Crystals of space group P3m1 that contain antimony: mean nearest-neighbour distance and density

The following values of the mean nearest-neighbour distance and density refer to 7 crystals of space group P3m1 that contain antimony and were obtained from PBE+D3 calculations performed with GPAW. Unlike the other columns, the mean atomic mass is obtained from the formula alone and not from the calculations.

```
crystal    mean nearest-neighbour distance (Å)  mean atomic mass (u)  density (g/cm³)
Al2SbAs                                 2.5406                  62.7            3.962
Ga3SbP2                                 2.4278                  65.5            4.617
InBSbAs                                 2.2905                  80.6            5.807
AlInSbAs                                2.5723                  84.6            4.840
GaInSbAs                                2.5789                  95.3            5.454
AlGaInSb3                               2.7121                  96.1            5.100
AlIn3Sb4                                2.7768                 107.3            5.272
```

Of all entries, the mean nearest-neighbour distance is largest for AlIn3Sb4 and smallest for InBSbAs, the values being 2.7768 Å and 2.2905 Å respectively. In general, a larger mean nearest-neighbour distance goes together with a higher mean atomic mass in this set, although the relation is not strict. The tendency does not hold for Al2SbAs and InBSbAs. With a mean nearest-neighbour distance of 2.5406 Å, Al2SbAs exceeds InBSbAs (2.2905 Å) in this respect, but its mean atomic mass of 62.7 u is lower than that of InBSbAs, which is 80.6 u.